The table that follows gathers 7 indium vacancies together with their maximum shift of a host atom, density of states near the Fermi level and outward shift of the neighbours. The values are not measured but calculated, with r2SCAN as implemented in VASP 6.6.1.

```
crystal,crystal structure,defect,max. shift of a host atom (Å),DOS within 0.4 eV of the Fermi level (states/eV per atom),mean outward shift of neighbours (Å)
Cr6InSi,Pm-3,"In vacancy, cell of 31 atoms",0.15,0.757,-0.15
LaIn3,Cu3Au type,"In vacancy, cell of 31 atoms",0.04,0.474,-0.02
In2Ni,antifluorite,"In vacancy, cell of 23 atoms",0.11,0.448,0.07
In,R-3m,"In vacancy, cell of 26 atoms",0.37,0.432,-0.16
GaIn3Sb4,R3m,"In vacancy (site 1 of 3), cell of 31 atoms",0.39,0.305,-0.33
Na3InO2,Pmmm,"In vacancy, cell of 23 atoms",0.44,0.205,0.20
Al3In3P2N4,P3m1,"In vacancy (site 2 of 3), cell of 35 atoms",0.58,0.108,-0.38
```

By and large, maximum shift of a host atom and density of states near the Fermi level run against each other in this table. Consider the In vacancy in Cr6InSi and the In vacancy in LaIn3. The maximum shift of a host atom is 0.15 Å for the In vacancy in Cr6InSi and 0.04 Å for the In vacancy in LaIn3, so the In vacancy in Cr6InSi has the larger maximum shift of a host atom. Its density of states near the Fermi level, however, is higher: 0.757 states/eV per atom, as against 0.474 states/eV per atom. No crystal in the table exceeds the In vacancy in Cr6InSi in density of states near the Fermi level (0.757 states/eV per atom), and none falls below the In vacancy in Al3In3P2N4 (0.108 states/eV per atom).